# Table of substitution energy, change in volume per atom and distance to the site's neighbours for tellurium-doped crystals

The table below lists the substitution energy, change in volume per atom and distance to the site's neighbours of 15 tellurium-doped crystals, as calculated with MACE-MPA-0 in MACE 0.3.16.

| crystal | crystal structure | defect | substitution energy (eV) | change in volume (%) | mean distance to neighbours (Å) |
|---|---|---|---|---|---|
| Ca3SbN | Pm-3m | Te-doped, cell of 35 atoms | -0.450 | -0.8 | 3.490 |
| La4BiSb3 | Pm-3m | Te-doped, cell of 32 atoms | -1.557 | -0.5 | 3.306 |
| Sr2ZnSb2 | Ibam | Te-doped, cell of 30 atoms | -0.721 | 0.3 | 2.947 |
| In3SbAs2 | I-4m2 | Te-doped, cell of 30 atoms | -0.203 | 0.6 | 2.934 |
| In3SbP2 | P3m1 | Te-doped, +2% biaxial strain in the (0001) plane, cell of 24 atoms | -0.324 | 0.4 | 2.910 |
| ZnIn2SnAs4 | I-42m | Te-doped, cell of 32 atoms | 0.112 | 1.5 | 2.862 |
| AlIn5As4P2 | Pm | Te-doped, cell of 24 atoms | 0.237 | 1.4 | 2.860 |
| Cd4Se3S | P3m1 | Te-doped, cell of 32 atoms | 0.463 | 1.3 | 2.809 |
| GaAs | wurtzite | Te-doped, cell of 36 atoms | 2.441 | 2.2 | 2.781 |
| Cd5S4O | I-4m2 | Te-doped, cell of 30 atoms | 0.706 | 2.2 | 2.777 |
| AlGa2P3 | Imm2 | Te-doped, cell of 30 atoms | 0.477 | 2.3 | 2.684 |
| SrLi4Se2Br2 | P4/mmm | Te-doped, cell of 36 atoms | 0.635 | 1.4 | 2.661 |
| MgZn2S3 | P3m1 | Te-doped, cell of 48 atoms | 1.815 | 1.7 | 2.640 |
| ZnS | P6_3mc | Te-doped, cell of 32 atoms | 1.228 | 2.6 | 2.564 |
| B3SbAs2 | Imm2 | Te-doped, cell of 30 atoms | 1.624 | 1.9 | 2.268 |

Of the crystals in the table, Te-doped GaAs had the highest substitution energy, at 2.441 eV, and Te-doped La4BiSb3 the lowest, at -1.557 eV. On the whole, where the distance to the site's neighbours was larger, the substitution energy was lower.

This tendency did not hold for Te-doped GaAs and Te-doped SrLi4Se2Br2. Although Te-doped GaAs had the larger distance to the site's neighbours (2.781 Å against 2.661 Å), its substitution energy of 2.441 eV was higher than the 0.635 eV of Te-doped SrLi4Se2Br2. Splitting the table gave a mean substitution energy of -0.272 eV for the 6 crystals that contain antimony and of 0.902 eV for the others.

Only neutral defects were considered, and the reference for exchanged atoms was the pure elements.